## Computed minimum optical phonon frequency and Young's modulus, crystals that contain ruthenium

For 12 crystals that contain ruthenium, the minimum optical phonon frequency and Young's modulus below were calculated with PET-OMat-S in UPET.

| crystal | structure | min. optical phonon at Γ (cm⁻¹) | Young's modulus (GPa) |
|---|---|---|---|
| RuGe2 | fluorite | 152.0 | 59.96 |
| NiRuSi4 | R-3m | 85.2 | 89.50 |
| Ta3Co3RuGe | R3 | 76.0 | 99.15 |
| Hf2NiRuSi2 | R-3m | 108.5 | 119.38 |
| AlCu2Ru | R-3m | 92.4 | 121.33 |
| GdGa8Ru4 | I4/mmm | −43.3 | 149.92 |
| MnCo2RuGe2 | P-3m1 | 152.9 | 195.14 |
| Ti3TaNb4Ru8 | P4mm | 32.6 | 205.38 |
| AlCuIrRu | P4mm | 145.9 | 207.92 |
| Co7Ru | Cmm2 | 128.7 | 244.38 |
| Ru3OsAs8 | C2/m | 91.2 | 249.84 |
| TiNb3Al4Ru8 | R-3m | 75.9 | 272.74 |

At 152.9 cm⁻¹, the minimum optical phonon frequency of MnCo2RuGe2 is the highest. At −43.3 cm⁻¹, that of GdGa8Ru4 is the lowest. The Young's modulus gives no clear guide to the minimum optical phonon frequency here. With almost equal Young's modulus, 205.38 GPa for Ti3TaNb4Ru8 and 207.92 GPa for AlCuIrRu, the two still differ clearly in minimum optical phonon frequency, 32.6 cm⁻¹ against 145.9 cm⁻¹. In the table, a negative frequency stands for an imaginary one. An imaginary frequency means that the structure is not stable in this form.